Calculations with GFN1-xTB in tblite supply the maximum shift of a host atom and density of states near the Fermi level of the 13 point defects in crystals that contain tungsten shown below.

```
crystal    crystal structure                                                     defect  max. shift of a host atom (Å)  DOS within 0.4 eV of the Fermi level (states/eV per atom)
NbW2S6                     –  S vacancy (next to 1 Nb and 2 W), sheet, cell of 26 atoms                          0.284                                                      0.561
NbWSeS3                    –                        Nb vacancy, sheet, cell of 35 atoms                          0.144                                                      0.559
NbWS4                      –                        Nb vacancy, sheet, cell of 35 atoms                          0.093                                                      0.558
ZrWS4                  P-6m2                           W interstitial, cell of 25 atoms                          2.723                                                      0.451
ReW2MoS8                Pmm2                          Mo interstitial, cell of 25 atoms                          1.424                                                      0.368
TaWMo2S8                Imm2                  S vacancy (site 2 of 4), cell of 23 atoms                          0.145                                                      0.345
NbW2MoS8                Pmm2                           O interstitial, cell of 25 atoms                          0.360                                                      0.334
TaWMo2Se8               P3m1                 Se vacancy (site 8 of 8), cell of 35 atoms                          0.269                                                      0.322
TaW3SeS7                P3m1                  S vacancy (site 5 of 7), cell of 35 atoms                          0.115                                                      0.278
NbWMo2S8                Pmm2        S vacancy (next to 2 Mo and 1 Nb), cell of 23 atoms                          0.298                                                      0.257
TaW3S8                  Pmm2                  S vacancy (site 4 of 4), cell of 23 atoms                          0.082                                                      0.257
NbW3SeS7                  Pm                  S vacancy (site 7 of 7), cell of 23 atoms                          0.203                                                      0.210
NbW3S8                  Pmm2                  S vacancy (site 2 of 4), cell of 23 atoms                          0.195                                                      0.192
```

Within this set of crystals, the density of states near the Fermi level shows no evident dependence on the maximum shift of a host atom. The density of states near the Fermi level ranges from 0.192 states/eV per atom for the S vacancy in NbW3S8 to 0.561 states/eV per atom for the S vacancy in NbW2S6. The density of states near the Fermi level of the Nb vacancy in NbWSeS3 is 0.559 states/eV per atom, that of the S vacancy in TaWMo2S8 is 0.345 states/eV per atom, even though the two crystals hardly differ in maximum shift of a host atom (0.144 Å and 0.145 Å).